Here 7 crystals that contain lithium appear with their elastic constant C44, Poisson's ratio and elastic constant C12, each computed with PBE+D3(BJ) using CP2K 2026.2.

| crystal | C44 (GPa) | Poisson's ratio | C12 (GPa) |
|---|---|---|---|
| Ca2LiTl (Heusler) | 32.2 | 0.20 | 21.40 |
| LiAgSe (half-Heusler) | 18.9 | 0.36 | 45.07 |
| LiAgS (half-Heusler) | 18.7 | 0.36 | 47.75 |
| LiInTe2 (I-42d) | 17.6 | 0.32 | 23.46 |
| LiAgTe (half-Heusler) | 17.4 | 0.37 | 39.49 |
| Li3Ag (P6_3/mmc) | 15.1 | 0.28 | 23.67 |
| Li3SI (R3) | 9.1 | 0.30 | 14.31 |

The elastic constant C12 peaks at 47.75 GPa for LiAgS and bottoms out at 14.31 GPa for Li3SI. The table shows a tendency for the Poisson's ratio to increase with the elastic constant C12.

LiAgS breaks the pattern relative to LiAgTe. Its elastic constant C12 is higher (47.75 GPa against 39.49 GPa), and still its Poisson's ratio is lower (0.36 against 0.37). The series LiAgS 47.75 GPa, LiAgSe 45.07 GPa, LiAgTe 39.49 GPa replaces one element by the next heavier member of its group, and the elastic constant C12 decreases each time. Of the crystals, 4 contain silver. Their mean elastic constant C12 is 39.00 GPa, compared with 19.72 GPa for the rest.